The band gaps of crystals of space group P2_1

In the following table I have gathered the band gaps of 8 crystals of space group P2_1, which were obtained from HSE03 calculations carried out in VASP. The geometries were not relaxed as part of these calculations, but had been relaxed beforehand with PBEsol. While the other values come from the calculations, the mean atomic mass is fixed by the formula of each crystal.

| crystal | mean atomic mass (u) | band gap (eV) |
|---|---|---|
| CoIrSi2 | 77 | 0.000 |
| Pd2SiGe | 78 | 0.000 |
| WMoO6 | 47 | 2.160 |
| HfTiO4 | 48 | 3.798 |
| ZrTiO4 | 34 | 3.861 |
| SiGeN2O | 29 | 5.015 |
| Na2IBrO6 | 35 | 5.045 |
| SiGeO4 | 27 | 5.600 |

Crystals with a larger band gap tend to have a lower mean atomic mass, although this is a general tendency and not a strict rule. An example that breaks the trend is HfTiO4, whose band gap of 3.798 eV is larger than the 2.160 eV of WMoO6, but whose mean atomic mass of 48 u is higher than the 47 u of WMoO6.